For 7 point defects in crystals that contain nitrogen, the maximum gap near the Fermi level and outward shift of the neighbours were computed with r2SCAN+D3(BJ), using the unnamed plane-wave code. The results are given in the table.

\begin{tabular}{lrrrr}
\hline
crystal & crystal structure & defect & max. gap near the Fermi level (eV) & mean outward shift of neighbours (Å) \\
\hline
Al2GaInN4 & I-4 & Ga vacancy, cell of 39 atoms & 1.4 & 0.261 \\
AgCNO & Cmcm & C vacancy, cell of 31 atoms & 1.1 & -1.390 \\
Ga4PN3 & P-43m & N-on-P antisite, cell of 64 atoms & 0.3 & -0.239 \\
Y6ScGaN8 & C2/m & Ga-on-Y antisite (site 3 of 3), cell of 32 atoms & 1.0 & -0.083 \\
ZrHf2N4 & Cmcm & N vacancy (next to 3 Hf and 2 Zr), cell of 41 atoms & 0.3 & 0.080 \\
AlB2PN2 & Cm & N vacancy (next to 2 B), cell of 35 atoms & 0.5 & 0.184 \\
Al2GaN3 & Cmc2\_1 & Ga-on-Al antisite (site 2 of 2), cell of 48 atoms & 3.9 & 0.049 \\
\hline
\end{tabular}

If we separate out the 3 crystals that contain aluminium, their mean maximum gap near the Fermi level comes to 1.9 eV, against 0.7 eV for the rest. We see no clear trend connecting the outward shift of the neighbours to the maximum gap near the Fermi level here.